Longitudinal speed of sound, elastic constant C11, bulk modulus and elastic constant C44 of crystals that contain manganese: calculated values

The longitudinal speed of sound, elastic constant C11, bulk modulus and elastic constant C44 of 15 crystals that contain manganese were obtained from PET-OMat-S calculations performed with UPET and are collected in the table.

```
crystal,structure,longitudinal speed of sound (km/s),C11 (GPa),bulk modulus (GPa),C44 (GPa)
Mn2GaAgSe4,I-42m,3.80,63.9,49.7,21.49
Mn4Hg2SeS5,P3m1,3.95,74.9,54.6,14.67
MnCrSe2,P-3m1,3.56,76.0,37.3,30.66
MnNiTeSe,P3m1,3.80,101.5,77.3,19.47
Ba2MnWO6,Fm-3m,5.37,183.3,119.7,72.66
TiMnRh2,Heusler,5.02,187.0,169.0,80.00
MnCo2Sb,Heusler,5.18,202.6,151.2,100.12
MnFeNi4Pd2,P4/mmm,5.46,237.1,168.3,117.44
MgMn6Ga3As3,P-6m2,5.56,245.6,120.3,55.47
ScNbMnCo,P4mm,5.64,269.5,143.4,41.54
TiMn6Al3As3,P-6m2,6.35,274.4,130.6,80.02
MnFe,CsCl type,6.29,275.4,220.8,126.31
MnCo3,R-3m,5.32,306.8,155.2,59.22
Ti2MnRh,P4/mmm,6.20,314.3,184.5,64.33
TaMnAlRh,F-43m,5.85,373.9,209.8,114.33
```

The highest elastic constant C11 in the table is found for TaMnAlRh (373.9 GPa), and the lowest for Mn2GaAgSe4 (63.9 GPa). Crystals with a higher longitudinal speed of sound tend to have a higher elastic constant C11 as well. MgMn6Ga3As3 goes against this: its longitudinal speed of sound is higher than that of MnCo3 (5.56 km/s against 5.32 km/s), yet its elastic constant C11 is lower (245.6 GPa against 306.8 GPa). A further exception is observed for TiMn6Al3As3 and TaMnAlRh: the longitudinal speed of sound of TiMn6Al3As3 is higher (6.35 km/s against 5.85 km/s), but its elastic constant C11 is lower than that of TaMnAlRh (274.4 GPa against 373.9 GPa). The 4 crystals that contain selenium have a mean elastic constant C11 of 79.1 GPa, while the mean for the others is 260.9 GPa.